This table contains calculated values of the formation energy and band gap for 15 crystals of space group Pnma. The calculations were made with PBE+D3(BJ) in GPAW 26.7.0. Unlike the other values, the mean atomic mass is obtained from the formula alone.

| crystal | formation energy (eV/atom) | mean atomic mass (u) | band gap (eV) |
|---|---|---|---|
| BaCl2 | -2.7551 | 69.4 | 5.042 |
| AsPO4 | -1.6946 | 28.3 | 4.630 |
| BiSBr | -0.7473 | 107.0 | 1.900 |
| SbSBr | -0.6346 | 77.9 | 1.625 |
| SbSI | -0.5563 | 93.6 | 1.564 |
| SbSeI | -0.4835 | 109.2 | 1.316 |
| AsSI | -0.3771 | 78.0 | 1.254 |
| As2S3 | -0.2150 | 49.2 | 1.090 |
| BiSbS3 | -0.4539 | 85.4 | 1.028 |
| CuSbS2 | -0.3416 | 62.4 | 0.702 |
| P2S3 | -0.1452 | 31.6 | 0.681 |
| CuBiS2 | -0.3720 | 84.2 | 0.521 |
| P2Se3 | 0.0175 | 59.8 | 0.330 |
| MoTeSe | -0.3849 | 100.8 | 0.000 |
| MoAsI | -0.0777 | 99.3 | 0.000 |

The formation energy ranges from -2.7551 eV/atom for BaCl2 to 0.0175 eV/atom for P2Se3. A tendency is seen for the formation energy to be lower in crystals whose band gap is larger. An exception is As2S3: its band gap is larger than that of MoTeSe (1.090 eV against 0.000 eV), yet its formation energy is higher (-0.2150 eV/atom against -0.3849 eV/atom).